## Point defects in crystals that contain lead, with calculated outward shift of the neighbours and maximum shift of a host atom

The table below lists the outward shift of the neighbours and maximum shift of a host atom of 10 point defects in crystals that contain lead, all calculated with PBEsol in VASP.

```
crystal,crystal structure,defect,mean outward shift of neighbours (Å),max. shift of a host atom (Å)
RuPbO4,P-42_1m,"Pb-on-Ru antisite, cell of 24 atoms",0.19,0.5
MgPbO2,P4/nmm,"Pb-on-Mg antisite, cell of 32 atoms",0.06,0.5
SnPb4Te3S2,R-3m,"S-on-Te antisite (site 1 of 2), cell of 30 atoms",-0.17,0.2
PbSnS2,C2/m,"Pb vacancy, cell of 31 atoms",0.10,0.2
Lu2Pd2Pb,P4/mbm,"Lu vacancy, cell of 29 atoms",-0.05,0.2
SnPbTe2,R-3m,"Sn-on-Te antisite, cell of 28 atoms",-0.12,0.2
Sn2Pb3S5,C2/m,"Pb-on-S antisite (site 1 of 3), cell of 30 atoms",0.10,0.1
SnPb2Se3,P-3m1,"Sn vacancy, cell of 23 atoms",0.00,0.1
CdPbSe2,R-3m,"Pb vacancy, cell of 27 atoms",0.07,0.1
SiGe2Pb,P3m1,"Si-on-Ge antisite (next to 3 Ge and 1 Pb), cell of 32 atoms",-0.04,0.1
```

Among the crystals listed, the Pb-on-Ru antisite in RuPbO4 has the largest outward shift of the neighbours, at 0.19 Å, while the S-on-Te antisite in SnPb4Te3S2 has the smallest, at -0.17 Å. The outward shifts of the neighbours and maximum shifts of a host atom listed here do not follow each other in any evident way.